This table covers 9 point defects in crystals that contain magnesium. For each of them it gives the maximum gap near the Fermi level and maximum atomic spin moment. The values come from PBEsol calculations run in GPAW 26.7.0.

```
crystal      crystal structure                                      defect  max. gap near the Fermi level (eV)  max. spin moment of an atom (μB)
MgFeF4                    Cmmm                Fe vacancy, cell of 23 atoms                               1.470                              4.01
Mg2Zn2CdO5                  Cm  Mg vacancy (site 2 of 2), cell of 29 atoms                               1.200                              0.19
MgZn4O5                     Cm  Zn vacancy (site 3 of 4), cell of 29 atoms                               1.312                              0.16
Mg2P2O7                   C2/m                                      25% Ge                               4.540                              0.12
RbMgBO3               P6_3/mmc                Mg vacancy, cell of 35 atoms                               4.430                              0.08
Mg3ZnO4                   C2/m  Mg vacancy (site 2 of 2), cell of 31 atoms                               3.353                              0.11
MgMnO3                     R-3                  Au-doped, cell of 40 atoms                               0.763                              2.65
MgO                  rock salt                  As-doped, cell of 32 atoms                               2.675                              0.26
Cs2Mg2I3Br3                 Pm                                    11.1% Te                               2.337                              0.29
```

The table shows a tendency. A larger maximum gap near the Fermi level usually comes with a smaller maximum atomic spin moment. Compare the Fe vacancy in MgFeF4 with the Mg vacancy in Mg2Zn2CdO5. The Fe vacancy in MgFeF4 has the larger maximum gap near the Fermi level of the two, 1.470 eV against 1.200 eV. Its maximum atomic spin moment is still larger, 4.01 μB against 0.19 μB. This pair is an exception. The largest maximum atomic spin moment in the table belongs to the Fe vacancy in MgFeF4, with 4.01 μB. The smallest belongs to the Mg vacancy in RbMgBO3, with 0.08 μB.